This table lists the effective hole mass and effective electron mass of 13 crystals that contain germanium, which I calculated with r2SCAN in VASP.

```
crystal      structure  hole mass (mₑ)  electron mass (mₑ)
Ge3Sb2Te3S3         Cm            0.16                 0.2
In2Ge2O7          C2/m            1.37                 0.3
Si9Ge2Sn            Cm            0.20                 0.3
Ge7C5               R3            0.27                 0.3
SiGe5N8          F-43m            0.69                 0.4
Cs2GeH6          Fm-3m            1.56                 0.4
Mg2SiGeO6           Cm            2.79                 0.4
ZrHfGe2O8           P2            1.66                 0.5
HfGe4SnO8         P2/m            1.32                 0.6
Ti3GeO8           Pmmm            1.93                 0.7
YGe3H3O6           R3m            2.77                 0.8
ZrSi2GeO8         C2/m            1.51                 1.1
WSi2GeO8          P3m1            2.22                 1.7
```

The effective hole mass ranges from 0.16 mₑ for Ge3Sb2Te3S3 up to 2.79 mₑ for Mg2SiGeO6. Crystals with a larger effective hole mass mostly have a larger effective electron mass as well. Mg2SiGeO6 has a larger effective hole mass than ZrSi2GeO8 (2.79 mₑ against 1.51 mₑ), yet its effective electron mass is smaller (0.4 mₑ against 1.1 mₑ). Averaged over the 8 crystals that contain oxygen, the effective hole mass is 1.95 mₑ. For the rest it is 0.58 mₑ.